This table holds distance to the site's neighbours and substitution energy for 11 iodine-doped crystals that contain selenium, all calculated in the unnamed code at the PBEsol level.

| crystal | crystal structure | defect | mean distance to neighbours (Å) | substitution energy (eV) |
|---|---|---|---|---|
| TiPtTeSe3 | – | I-doped, sheet, cell of 36 atoms | 3.026 | -0.2 |
| Mg2Hg2TeSe3 | R3m | I-doped, cell of 32 atoms | 3.007 | 0.2 |
| SnPb4Se5 | R-3m | I-doped, cell of 40 atoms | 3.259 | 0.3 |
| Cd7HgTe2Se6 | Amm2 | I-doped, cell of 32 atoms | 3.002 | 0.6 |
| MnSe | Immm | I-doped, +2% biaxial strain in the (11-20) plane, cell of 36 atoms | 2.937 | 0.8 |
| Cd8Se3S5 | P3m1 | I-doped, cell of 48 atoms | 2.985 | 0.9 |
| Mg2GaCuSe4 | I-42m | I-doped, cell of 40 atoms | 2.823 | 1.3 |
| Mg2Zn2HgSe5 | I-4m2 | I-doped, cell of 50 atoms | 2.919 | 1.3 |
| HfCu2Se3 | C2/m | I-doped, cell of 24 atoms | 2.881 | 1.4 |
| MgSe | wurtzite | I-doped, cell of 72 atoms | 2.943 | 1.9 |
| TiSe | NiAs type | I-doped, cell of 36 atoms | 2.724 | 2.1 |

I-doped SnPb4Se5 has the largest distance to the site's neighbours, 3.259 Å. I-doped TiSe has the smallest, 2.724 Å. Crystals with a larger distance to the site's neighbours mostly have a lower substitution energy. I-doped MgSe and I-doped Mg2GaCuSe4 go against this tendency. I-doped MgSe has the larger distance to the site's neighbours (2.943 Å against 2.823 Å), yet its substitution energy is higher: 1.9 eV against 1.3 eV.